Values of volume per atom and density for 17 crystals of space group P2_1/c. They were calculated in UPET with PET-MAD-S 1.6+D3(BJ). The mean atomic mass is given for reference. It follows directly from the formula.

| crystal | volume per atom (Å³) | mean atomic mass (u) | density (g/cm³) |
|---|---|---|---|
| H11C19 | 10.4 | 7.98 | 1.27 |
| H4CSN2 | 11.4 | 9.51 | 1.39 |
| H2C3S2 | 13.2 | 14.60 | 1.83 |
| ZnH6C2 | 9.4 | 10.61 | 1.87 |
| C5F4 | 12.1 | 15.12 | 2.08 |
| SiBr4 | 33.2 | 69.54 | 3.48 |
| Se3Cl2 | 26.2 | 61.56 | 3.90 |
| SnBr4 | 36.2 | 87.67 | 4.02 |
| LiAgF4 | 12.7 | 31.80 | 4.17 |
| TiSiO4 | 8.9 | 23.32 | 4.34 |
| TiGeO4 | 9.8 | 30.75 | 5.22 |
| BiBr3 | 35.2 | 112.17 | 5.29 |
| Ba3Sn2As4 | 32.7 | 105.46 | 5.35 |
| ZnGeN2 | 11.8 | 41.51 | 5.83 |
| ZrO2 | 11.7 | 41.07 | 5.83 |
| SnSiO4 | 9.7 | 35.13 | 6.02 |
| PdPtSe2S2 | 20.9 | 87.26 | 6.94 |

- A higher mean atomic mass mostly goes with a larger volume per atom in this table.
- An example that breaks the trend is SnSiO4, whose mean atomic mass of 35.13 u is higher than the 14.60 u of H2C3S2, but whose volume per atom of 9.7 Å³ is smaller than the 13.2 Å³ of H2C3S2.
- The mean volume per atom is 34.9 Å³ over the 3 crystals that contain bromine. Over the others it is 14.3 Å³.